This section turns to 12 crystals that contain aluminium, whose density and mean nearest-neighbour distance were computed with SevenNet-0 as implemented in SevenNet and are listed in the table that follows. It should be kept in mind that the mean atomic mass is determined by the formula and is not an outcome of the calculations.

```
crystal,structure,mean atomic mass (u),density (g/cm³),mean nearest-neighbour distance (Å)
YSc2Al2N5,R3m,30,4.588,2.19
YAlN2,C2/m,36,4.963,2.08
Al4Sb3P,P-43m,63,3.823,2.52
Al2Ga2AsP3,Cm,45,3.480,2.39
AlGa5P6,Cm,47,3.721,2.38
AlGaInSb3,I4mm,96,5.748,2.72
TiNbAlC,P6_3mc,45,5.197,2.32
AlInAsP,Pmn2_1,62,4.174,2.47
InAlN2,Pmc2_1,42,5.375,1.98
Al3Ni2,P-3m1,40,4.781,2.44
Al2In2As3P,R3m,67,4.350,2.49
TaAlO4,P-42_1m,45,6.849,1.90
```

Looking across the table, the mean nearest-neighbour distance is mostly larger where the mean atomic mass is higher, even if this does not hold for every pair of crystals. An exception can be seen in TiNbAlC compared with Al3Ni2, since TiNbAlC has a higher mean atomic mass (45 u as opposed to 40 u) but a smaller mean nearest-neighbour distance (2.32 Å as opposed to 2.44 Å). Likewise, TaAlO4 has a higher mean atomic mass than YSc2Al2N5, with 45 u as opposed to 30 u, but its mean nearest-neighbour distance is smaller: 1.90 Å for TaAlO4 and 2.19 Å for YSc2Al2N5.